### Computed c-axis phonon-limited resistivity at 300 K and bulk modulus for crystals that contain zirconium

The table that follows gathers 8 crystals that contain zirconium together with their c-axis phonon-limited resistivity at 300 K and bulk modulus. The values are not measured but calculated, with PBEsol as implemented in the unnamed code.

```
crystal              c-axis phonon-limited resistivity at 300 K (μΩ cm)  bulk modulus (GPa)
ZrS (P4/nmm)                                                     105.90                 139
Zr2RuN (P6_3/mmc)                                                 55.17                 205
Zr2WSi2 (P4/mbm)                                                  37.19                 184
ZrHf2VN4 (P3m1)                                                   36.74                 278
Zr3Al3PdIr2 (P-62m)                                               21.27                 167
Zr2HfN3 (I4/mmm)                                                  17.54                 274
ZrHfN2 (P6_3/mmc)                                                 13.71                 270
ZrNbCN (P3m1)                                                     13.40                 283
```

- There is a tendency, though not a strict one, for the c-axis phonon-limited resistivity at 300 K to decrease as the bulk modulus increases.
- Consider Zr2RuN and Zr3Al3PdIr2. The bulk modulus is 205 GPa for Zr2RuN and 167 GPa for Zr3Al3PdIr2, so Zr2RuN has the higher bulk modulus. Its c-axis phonon-limited resistivity at 300 K, however, is higher: 55.17 μΩ cm, as against 21.27 μΩ cm.
- Averaged over the 5 crystals that contain nitrogen, the bulk modulus is 262 GPa. For the remaining crystals the mean is 163 GPa.
- No crystal in the table exceeds ZrNbCN in bulk modulus (283 GPa), and none falls below ZrS (139 GPa).